For 12 crystals that contain nitrogen, the mean nearest-neighbour distance, bulk modulus and Young's modulus were calculated with MACE-MPA-0 using MACE 0.3.16, and the results are given below.

| crystal | mean nearest-neighbour distance (Å) | bulk modulus (GPa) | Young's modulus (GPa) |
|---|---|---|---|
| VFe2N3 (P3m1) | 1.8425 | 105 | 79.6 |
| AlGaInN3 (Cc) | 1.9514 | 162 | 219.8 |
| Ti2Cr6CN3 (C2) | 1.9358 | 164 | 191.5 |
| Th2FeN3 (Immm) | 2.1553 | 181 | 215.2 |
| Co3Ni3N2 (P312) | 1.8632 | 190 | 177.5 |
| Ta2NbN5 (Cmc2_1) | 2.0070 | 212 | 207.5 |
| Zr2Si3GeN8 (C2/m) | 1.8877 | 223 | 291.3 |
| HfW2CN2 (P-3m1) | 2.1877 | 252 | 225.6 |
| ZrHfTiN3 (C2/m) | 2.2010 | 257 | 337.0 |
| NbVN2 (Cm) | 2.1137 | 316 | 333.1 |
| Cr2WMoN4 (P3m1) | 2.0974 | 374 | 448.2 |
| TaNb2N3 (R32) | 2.2281 | 407 | 460.4 |

The largest mean nearest-neighbour distance in the table is found for TaNb2N3 (2.2281 Å), the smallest for VFe2N3 (1.8425 Å). The mean nearest-neighbour distance and the Young's modulus largely increase together: the higher the Young's modulus, the larger the mean nearest-neighbour distance in most cases. One deviation is found for Zr2Si3GeN8 and Th2FeN3. The Young's modulus is 291.3 GPa for Zr2Si3GeN8 and 215.2 GPa for Th2FeN3, while the mean nearest-neighbour distance is 1.8877 Å and 2.1553 Å, so the mean nearest-neighbour distance of Zr2Si3GeN8 is smaller despite its higher Young's modulus.